Computed surface energy and band gap for films that contain cadmium

We calculate surface energy and band gap for 14 films that contain cadmium with r2SCAN, running the unnamed code, and list the results below.

```
crystal             crystal structure    film  surface energy (J/m²)  band gap (eV)
ZnCd2Hg3Te3S3(010)                 Cm  19.5 Å                  0.207           0.45
MgZn2Cd3O6(10-10)                P31m   5.1 Å                  0.909           1.73
InCdAgSe3(010)                     Cm   8.5 Å                  0.323           1.48
CdCN2(11-20)                     R-3m  15.9 Å                  0.569           2.53
Zn4CdTeSe4(100)                  Imm2   8.2 Å                  0.342           2.01
CdO(001)                     P4_2/mnm   7.2 Å                  1.061           0.89
MgCdSeS(11-20)                   P3m1  16.7 Å                  0.463           2.53
Cd2SeS(100)                    P4/nmm   6.0 Å                  0.777           0.00
Cd3Hg2SeS4(100)                 I-4m2   4.2 Å                  0.295           1.75
Cd6TeS5(100)                       C2   6.3 Å                  0.473           1.90
Zn2CdHg2Te5(010)                 Imm2   8.9 Å                  0.215           1.22
Cd5TeSeS3(11-20)                  R3m   8.5 Å                  0.331           1.80
ThCd2(11-20)                   P6/mmm  15.1 Å                  1.066           0.00
CdHg2Te2Se(11-20)                P3m1   6.9 Å                  0.209           1.27
```

The surface energy does not follow the band gap in any clear way here. MgZn2Cd3O6(10-10) matches Cd3Hg2SeS4(100) closely in band gap (1.73 eV against 1.75 eV) but not in surface energy, where it has 0.909 J/m² against 0.295 J/m².